Computed mean nearest-neighbour distance and surface energy for films with (11-20) faces

We calculate the mean nearest-neighbour distance and surface energy of 9 films with (11-20) faces with EAM, using LAMMPS 22 Jul 2025, and collect the results in the table below.

<table>
<tr><th>crystal</th><th>crystal structure</th><th>film</th><th>mean nearest-neighbour distance (Å)</th><th>surface energy (J/m²)</th></tr>
<tr><td>CoNiPt(11-20)</td><td>P3m1</td><td>5.3 Å</td><td>2.4893</td><td>2.470</td></tr>
<tr><td>Co2Ni2Pt(11-20)</td><td>R3m</td><td>5.1 Å</td><td>2.4692</td><td>2.315</td></tr>
<tr><td>PdPt(11-20)</td><td>R-3m</td><td>7.0 Å</td><td>2.6390</td><td>2.207</td></tr>
<tr><td>FeCo(11-20)</td><td>R-3m</td><td>8.9 Å</td><td>2.4695</td><td>2.015</td></tr>
<tr><td>Al5Ni2(11-20)</td><td>R-3m</td><td>4.2 Å</td><td>2.5352</td><td>1.428</td></tr>
<tr><td>CoCu2Ag(11-20)</td><td>P3m1</td><td>7.8 Å</td><td>2.5163</td><td>1.422</td></tr>
<tr><td>Al2CuAg(11-20)</td><td>P-6m2</td><td>4.3 Å</td><td>2.6361</td><td>1.324</td></tr>
<tr><td>Al3Ni(11-20)</td><td>R-3m</td><td>8.5 Å</td><td>2.5407</td><td>1.283</td></tr>
<tr><td>TiAl4(11-20)</td><td>R-3m</td><td>8.8 Å</td><td>2.7451</td><td>0.995</td></tr>
</table>

A larger mean nearest-neighbour distance largely goes together with a lower surface energy, though not for every pair of crystals. Compared with CoCu2Ag(11-20), PdPt(11-20) has a larger mean nearest-neighbour distance (2.6390 Å against 2.5163 Å) but a higher surface energy (2.207 J/m² against 1.422 J/m²), contrary to the trend. The surface energy separates PdPt(11-20) (2.207 J/m²) clearly from Al2CuAg(11-20) (1.324 J/m²), even though their values of mean nearest-neighbour distance are nearly equal at 2.6390 Å and 2.6361 Å.